**Calculated Fermi velocity and density of states near the Fermi level of crystals of three elements**

The table lists the Fermi velocity and density of states near the Fermi level of 9 crystals of three elements, as calculated with revPBE in FLEUR. The geometries were taken from an earlier relaxation with PBEsol. The mean atomic mass follows from the composition and is therefore not a calculated result.

| crystal | structure | mean atomic mass (u) | mean Fermi velocity (×10⁵ m/s) | DOS within 0.2 eV of the Fermi level (states/eV per atom) |
|---|---|---|---|---|
| NiPt2Ru | P4/mmm | 137.48 | 2.999 | 1.519 |
| TaNiSi | half-Heusler | 89.24 | 3.888 | 0.712 |
| CoNiW2 | Pmmm | 121.33 | 3.935 | 0.668 |
| TaNbMo2 | Heusler | 116.44 | 7.993 | 0.589 |
| InNiSi | I4mm | 67.20 | 7.734 | 0.533 |
| AlNiCu | I4mm | 49.74 | 6.570 | 0.447 |
| InAg2Sn | P4/mmm | 112.32 | 11.615 | 0.325 |
| Al2RhIr | P4/mmm | 87.27 | 4.534 | 0.294 |
| PtIrSi | half-Heusler | 138.46 | 10.570 | 0.292 |

Among the crystals listed, NiPt2Ru has the highest density of states near the Fermi level, at 1.519 states/eV per atom, and PtIrSi the lowest, at 0.292 states/eV per atom. In most cases, the Fermi velocity is lower where the density of states near the Fermi level is higher.

The tendency is not followed by TaNbMo2 and Al2RhIr. Although the density of states near the Fermi level of TaNbMo2 is higher (0.589 states/eV per atom against 0.294 states/eV per atom), its Fermi velocity is higher than that of Al2RhIr (7.993 ×10⁵ m/s against 4.534 ×10⁵ m/s). Al2RhIr and PtIrSi have nearly the same density of states near the Fermi level (0.294 states/eV per atom and 0.292 states/eV per atom), but clearly different values of Fermi velocity (4.534 ×10⁵ m/s and 10.570 ×10⁵ m/s).